**Calculated formation energies for crystals that contain oxygen**

For 12 crystals that contain oxygen I calculated the formation energies with PBEsol in GPAW. The results are in the table that follows. Mean atomic masses are taken from the formulas, not from the calculations.

```
crystal       structure  mean atomic mass (u)  formation energy (eV/atom)
Sr2ScTaO6          Pmm2                 49.71                       −3.21
BaTaO3         P6_3/mmc                 73.26                       −2.85
MgTiO3           I4/mcm                 24.03                       −2.78
La3Al2BiO9       P4/mmm                 54.91                       −2.67
TaVO5                Pm                 44.56                       −2.47
Mg2SnO4            Pbam                 33.05                       −2.32
Ba3PbO4            Amm2                 85.40                       −2.22
AlCuO2            I-42d                 30.63                       −1.87
MgCdGeSnO6           R3                 42.40                       −1.84
TiSO4              Cmmm                 23.99                       −1.60
Cu4Hg2GeSnO8       Amm2                 60.92                       −0.73
Ag3NO4            P-43n                 50.20                       −0.01
```

Comparing mean atomic mass with formation energy across these crystals gives no recognisable trend. The formation energy ranges from −3.21 eV/atom for Sr2ScTaO6 to −0.01 eV/atom for Ag3NO4.